What follows is a table of densities of states near the Fermi level for 10 crystals of space group R-3m, computed with VASP 6.6.1 at the r2SCAN level. The calculations start from crystal structures that had previously been relaxed with PBEsol. The column with the mean atomic mass is taken from the formula of each crystal rather than from the calculations.

```
crystal,DOS within 0.2 eV of the Fermi level (states/eV per atom),mean atomic mass (u)
PdPt,1.712,150.75
Ti4C3,0.719,32.50
InAuN2,0.567,84.95
TiTa2Nb2N5,0.436,66.56
Cu2SeO,0.426,55.52
Ti4MoN5,0.409,35.75
Zr2Ti3N5,0.383,39.61
ZrCrN2,0.191,42.81
Al2PN,0.178,24.74
ZrCuH6,0.157,20.10
```

Among the crystals listed, the highest density of states near the Fermi level belongs to PdPt (1.712 states/eV per atom) and the lowest density of states near the Fermi level to ZrCuH6 (0.157 states/eV per atom). In general, the mean atomic mass follows the density of states near the Fermi level: where the density of states near the Fermi level is higher, the mean atomic mass is usually higher too. Set against Cu2SeO, Ti4C3 breaks the pattern: with 0.719 states/eV per atom its density of states near the Fermi level is higher than the 0.426 states/eV per atom of Cu2SeO, but with 32.50 u its mean atomic mass is lower than the 55.52 u of Cu2SeO. Averaged over the 6 crystals that contain nitrogen, the density of states near the Fermi level is 0.361 states/eV per atom. For the remaining crystals the mean is 0.753 states/eV per atom.